Mean nearest-neighbour distance and work function in films that contain silicon

For 11 films that contain silicon, the mean nearest-neighbour distance and work function given below were calculated with PBE, using Quantum ESPRESSO.

\begin{tabular}{lrrrr}
\hline
crystal & crystal structure & film & mean nearest-neighbour distance (Å) & work function (eV) \\
\hline
NiSi(001) & – & 8 Å, Si at the surface & 2.283 & 4.51 \\
MnSi(001) & P2\_13 & 4.5 Å & 2.359 & 4.43 \\
Fe3Si(110) & Fm-3m & 5.9 Å & 2.411 & 4.80 \\
SiGe2Pb(11-20) & R3m & 6.3 Å & 2.485 & 4.18 \\
Ti2PdPtSi2(100) & Pmn2\_1 & 3.8 Å & 2.506 & 4.47 \\
Pd6SiGe2(10-10) & P-62m & 17.4 Å & 2.511 & 4.63 \\
HfTiSi2(010) & Pmc2\_1 & 10.3 Å & 2.517 & 3.95 \\
YNbSi4(010) & Amm2 & 7.3 Å & 2.551 & 4.38 \\
TaNbWSi6(001) & – & 13 Å, Nb at the surface & 2.554 & 3.95 \\
TiSiGe(010) & Imm2 & 7.0 Å & 2.655 & 4.27 \\
SiGePb4(101) & P4/mmm & 16.6 Å & 3.043 & 3.67 \\
\hline
\end{tabular}

Of the crystals listed, Fe3Si(110) has the largest work function (4.80 eV) and SiGePb4(101) the smallest (3.67 eV). The mean nearest-neighbour distance tends to fall as the work function rises across the table. Pd6SiGe2(10-10) and MnSi(001) are one exception. Pd6SiGe2(10-10) has the larger work function of the two, 4.63 eV compared with 4.43 eV, while its mean nearest-neighbour distance, 2.511 Å, is larger than that of MnSi(001), 2.359 Å.